**Table of crystals that contain germanium with their computed maximum atomic spin moment and density**

Let's start with the table. It holds the maximum atomic spin moment and density of 10 crystals that contain germanium, all computed with PBEsol in VASP 6.6.1.

```
crystal             max. spin moment of an atom (μB)  density (g/cm³)
VGeO4 (I4_1md)                                  0.99              5.4
Co3Ge2S2 (R-3m)                                 0.15              6.9
LaCrGe3 (P6_3/mmc)                              1.40              7.4
MnFeGe4 (I422)                                  1.36              8.0
Fe6SiGe (P4/mmm)                                2.10              8.0
EuCoGe3 (I4mm)                                  6.44              8.1
FeNi2Ge (P4/mmm)                                2.07              9.1
Co4NiGe (P-6m2)                                 1.45              9.3
MnRu3Ge4 (R3)                                   2.42              9.7
CrFeIr4Ge2 (R-3m)                               2.94             15.3
```

The density spans from 5.4 g/cm³ for VGeO4 up to 15.3 g/cm³ for CrFeIr4Ge2. If you sort by density, the maximum atomic spin moment tends to climb along with it. It is a tendency, not a strict rule.

Co4NiGe and Fe6SiGe go against the trend. Co4NiGe has the higher density of the two (9.3 g/cm³ versus 8.0 g/cm³), but its maximum atomic spin moment of 1.45 μB is smaller than the 2.10 μB we get for Fe6SiGe. Averaged over the 4 crystals that contain iron, the density is 10.1 g/cm³. Over the remaining crystals it is 7.8 g/cm³. Fe6SiGe (8.0 g/cm³) and EuCoGe3 (8.1 g/cm³) are close in density. In maximum atomic spin moment they are clearly apart, at 2.10 μB and 6.44 μB.